**Computed density and band gap of crystals of space group I-42d**

The density and band gap of 13 crystals of space group I-42d were calculated with PBE in GPAW and are gathered in the table that follows.

| crystal | density (g/cm³) | band gap (eV) |
|---|---|---|
| CdSiBi2 | 6.694 | 0.00 |
| TlCuSe2 | 6.634 | 0.00 |
| GaCuTe2 | 5.715 | 0.20 |
| CuSnAs2 | 5.575 | 0.00 |
| Cd2SiO4 | 5.261 | 1.63 |
| BeGeAs2 | 4.716 | 0.64 |
| Zn2SiO4 | 4.471 | 2.64 |
| SiTe2 | 4.458 | 1.06 |
| Si2GeN4 | 4.199 | 3.02 |
| LiGaSe2 | 4.025 | 2.02 |
| SnS2 | 3.306 | 1.88 |
| BeSiN2 | 3.161 | 3.54 |
| LiAlS2 | 2.010 | 3.62 |

The density and the band gap largely move against each other, and a smaller band gap is found mostly among the crystals whose density is higher. Among the crystals that break the pattern are Zn2SiO4 and SnS2, where a higher density for Zn2SiO4 (4.471 g/cm³ against 3.306 g/cm³) goes with a larger band gap (2.64 eV against 1.88 eV).